The density of states near the Fermi level, density and lattice parameter a of crystals of space group R-3m that contain nitrogen

Calculated density of states near the Fermi level, density and lattice parameter a are given for 12 crystals of space group R-3m that contain nitrogen. The calculations were done with LAK in VASP.

| crystal | DOS within 0.2 eV of the Fermi level (states/eV per atom) | density (g/cm³) | a (Å) |
|---|---|---|---|
| Ca2N | 0.3 | 2.1 | 3.618 |
| Zr4C3N | 0.1 | 6.6 | 3.339 |
| Zr5C2N3 | 0.2 | 6.8 | 3.308 |
| Zr2Hf2CN3 | 0.3 | 10.0 | 3.264 |
| Hf5C2N3 | 0.2 | 13.1 | 3.250 |
| Zr2Nb2CN3 | 0.3 | 7.3 | 3.248 |
| Zr3TiN4 | 0.3 | 6.7 | 3.218 |
| ZrTiN2 | 0.4 | 6.3 | 3.156 |
| Ta2Nb3N5 | 0.4 | 10.7 | 3.145 |
| Hf2Ti2VN5 | 0.5 | 9.1 | 3.097 |
| ZrTi4N5 | 0.4 | 5.7 | 3.075 |
| Mo2N | 0.5 | 9.2 | 2.910 |

A tendency is seen between density of states near the Fermi level and lattice parameter a. Where the density of states near the Fermi level is higher, the lattice parameter a is mostly smaller. One exception is Ca2N compared with Hf5C2N3: Ca2N has the higher density of states near the Fermi level of the two (0.3 states/eV per atom against 0.2 states/eV per atom), yet its lattice parameter a is larger (3.618 Å against 3.250 Å). At the top of the range in lattice parameter a stands Ca2N, with 3.618 Å. At the bottom stands Mo2N, with 2.910 Å.